Density, band gap and formation energy computed for crystals of space group Pm that contain oxygen

The table lists density, band gap and formation energy for 9 crystals of space group Pm that contain oxygen, calculated with PBE in the unnamed plane-wave code.

| crystal | density (g/cm³) | band gap (eV) | formation energy (eV/atom) |
|---|---|---|---|
| BaHgSeO | 7.13 | 0.000 | -1.28 |
| Li4Mn3FeAs4O16 | 4.02 | 0.216 | -1.51 |
| Mg3ZnSn2O8 | 5.16 | 2.289 | -2.02 |
| Ta2NbAsO10 | 6.00 | 0.174 | -2.25 |
| ScAl2InCd2O8 | 5.42 | 1.571 | -2.19 |
| TiRuW2O8 | 8.04 | 0.000 | -1.95 |
| CdCu3O4 | 6.12 | 0.000 | -0.51 |
| Ba2ZnCdSe2O2 | 5.53 | 0.505 | -1.58 |
| Mg3CdO4 | 3.90 | 1.760 | -2.19 |

Density and band gap tend to move in opposite directions in this table. Compare ScAl2InCd2O8 (density 5.42 g/cm³, band gap 1.571 eV) with Li4Mn3FeAs4O16 (density 4.02 g/cm³, band gap 0.216 eV). Here the crystal with the higher density has the larger band gap. With PBE, calculated band gaps usually fall below the measured values. Volumes obtained with PBE are usually slightly larger than measured ones. The densities are correspondingly slightly too low.